### Table of formation energy and maximum atomic spin moment for crystals that contain vanadium

Here are 13 crystals that contain vanadium. The columns show formation energy and maximum atomic spin moment. These are calculated values. The method is PBEsol, and the program is GPAW. The atomic mass column needs no calculation. The formula fixes it.

| crystal | structure | formation energy (eV/atom) | max. spin moment of an atom (μB) | mean atomic mass (u) |
|---|---|---|---|---|
| Hf2NbVO8 | Cmm2 | -2.99 | 1.6 | 52.4 |
| TaVO4 | I-4m2 | -2.58 | 1.7 | 49.3 |
| NbVO4 | P-42_1m | -2.57 | 1.6 | 34.6 |
| MgV2ZnO6 | Amm2 | -2.25 | 1.0 | 28.8 |
| CsVCl3 | P6_3/mmc | -1.61 | 2.0 | 58.0 |
| Ta5NbV2S12 | P321 | -1.27 | 1.7 | 74.2 |
| V4FeS8 | F-43m | -0.88 | 3.0 | 39.7 |
| Li2VSeS | Cmm2 | -0.81 | 2.4 | 35.2 |
| Li2VSe2 | I222 | -0.79 | 1.9 | 44.6 |
| Li2VSe2 | P-4m2 | -0.76 | 2.4 | 44.6 |
| TaVSe5 | Pmc2_1 | -0.33 | 1.0 | 89.5 |
| VZn2Ge | P4/mmm | -0.04 | 0.6 | 63.6 |
| VAu4 | I4/m | -0.01 | 1.7 | 167.8 |

There is no clear trend between the mean atomic mass and the maximum atomic spin moment. High and low values are mixed. Consider the crystals that contain sulfur. There are 3 of them. On average their maximum atomic spin moment is 2.4 μB, against 1.6 μB for the others.